# Comparison of formation energy, mean nearest-neighbour distance and density across crystals of space group R-3 that contain selenium

The table lists the formation energy, mean nearest-neighbour distance and density of 8 crystals of space group R-3 that contain selenium, calculated with r2SCAN in the unnamed code.

```
crystal,formation energy (eV/atom),mean nearest-neighbour distance (Å),density (g/cm³)
Pd3PtSe8,-0.27,2.4763,7.9
MgHfSe3,-1.46,2.6519,6.1
TeSeO6,-0.55,1.8128,6.0
GaInSe3,-0.56,2.5888,5.9
ZnGeSe3,-0.32,2.4150,5.3
MgSnSe3,-0.78,2.6686,5.1
MgGeSe3,-0.59,2.5738,4.9
MgSiSe3,-0.71,2.5021,4.5
```

- Where the formation energy is higher, the mean nearest-neighbour distance is mostly smaller.
- Compare Pd3PtSe8 and TeSeO6. The formation energy is higher for Pd3PtSe8 (-0.27 eV/atom) than for TeSeO6 (-0.55 eV/atom), while the mean nearest-neighbour distance is larger for Pd3PtSe8 (2.4763 Å) than for TeSeO6 (1.8128 Å).
- The 4 crystals that contain magnesium have a mean formation energy of -0.89 eV/atom, against -0.43 eV/atom for the others.
- At the two ends of the range in formation energy stand Pd3PtSe8, with -0.27 eV/atom, and MgHfSe3, with -1.46 eV/atom.